Calculated mean nearest-neighbour distance and ionisation energy for 8 single layers follow. Method: vdW-DF-cx, program: VASP.

```
crystal  mean nearest-neighbour distance (Å)  ionisation energy (eV)
SnSe2                                   2.72                   6.035
InSe                                    2.65                   6.124
GeSnSe4                                 2.61                   5.811
GeSnS4                                  2.47                   6.560
WS2                                     2.41                   5.799
ZrNCl                                   2.33                   6.715
SnO                                     2.14                   5.516
GeSnO4                                  1.98                   8.584
```

Mean nearest-neighbour distance and ionisation energy show no clear relation in this table. SnSe2 has the largest mean nearest-neighbour distance, 2.72 Å. GeSnO4 has the smallest, 1.98 Å.